### Elastic constant C13, elastic constant C44, Poisson's ratio and band gap of crystals that contain nitrogen

For 8 crystals that contain nitrogen, the elastic constant C13, elastic constant C44, Poisson's ratio and band gap were calculated with PBEsol, using Quantum ESPRESSO, and are listed in the table.

| crystal | structure | C13 (GPa) | C44 (GPa) | Poisson's ratio | band gap (eV) |
|---|---|---|---|---|---|
| Ti2N2O | I4/mmm | 137.6 | 28.4 | 0.388 | 0.6 |
| TiZnN2 | I-42d | 150.3 | 80.1 | 0.349 | 1.6 |
| Hf3Si3N8 | R3 | 86.9 | 71.5 | 0.298 | 2.7 |
| Al2GaP2N | I-4m2 | 83.6 | 72.4 | 0.272 | 0.3 |
| TaWN | P4/nmm | 210.0 | 158.1 | 0.267 | 0.0 |
| AlN | wurtzite | 107.2 | 110.8 | 0.251 | 4.1 |
| HfMoN2 | P-6m2 | 174.9 | 195.0 | 0.242 | 0.0 |
| B4AsPN2 | P-42m | 113.2 | 224.3 | 0.157 | 0.0 |

The highest Poisson's ratio in the table belongs to Ti2N2O, at 0.388, and the lowest to B4AsPN2, at 0.157. Crystals with a higher Poisson's ratio tend to have a lower elastic constant C44. For TiZnN2 and Hf3Si3N8, the relation is reversed. The Poisson's ratio of TiZnN2 is higher (0.349 against 0.298), but its elastic constant C44 is higher (80.1 GPa against 71.5 GPa). Compare Al2GaP2N (Poisson's ratio 0.272, elastic constant C44 72.4 GPa) with TaWN (Poisson's ratio 0.267, elastic constant C44 158.1 GPa): the first property is nearly equal, the second is not.